## Calculated bulk modulus and shear modulus for crystals of four elements

The table lists the bulk modulus and shear modulus of 9 crystals of four elements, calculated with SevenNet-l3i5+D3(BJ) in SevenNet 0.13.0.

| crystal | structure | bulk modulus (GPa) | shear modulus (GPa) |
|---|---|---|---|
| Ga3In5Te3Se5 | Cm | 24.6 | 10 |
| AuAsP2S7 | C2 | 25.3 | 11 |
| GaIn2Se2S | Cm | 29.7 | 11 |
| LaYI2O2 | Imma | 30.5 | 18 |
| ZrHfSe3S | Pm | 37.5 | 21 |
| TiSnSe2S2 | P3m1 | 40.3 | 18 |
| MgZnH4O4 | C2/m | 59.6 | 39 |
| Zn5TeSe2S2 | I-4m2 | 67.6 | 22 |
| Li2AlGaGe2 | R3m | 70.3 | 31 |

MgZnH4O4 has the highest shear modulus in the table, and Ga3In5Te3Se5 has the lowest shear modulus. The shear modulus mostly increases together with the bulk modulus. TiSnSe2S2 departs from this trend. Its bulk modulus is higher than that of ZrHfSe3S (40.3 GPa against 37.5 GPa), yet its shear modulus is lower (18 GPa against 21 GPa).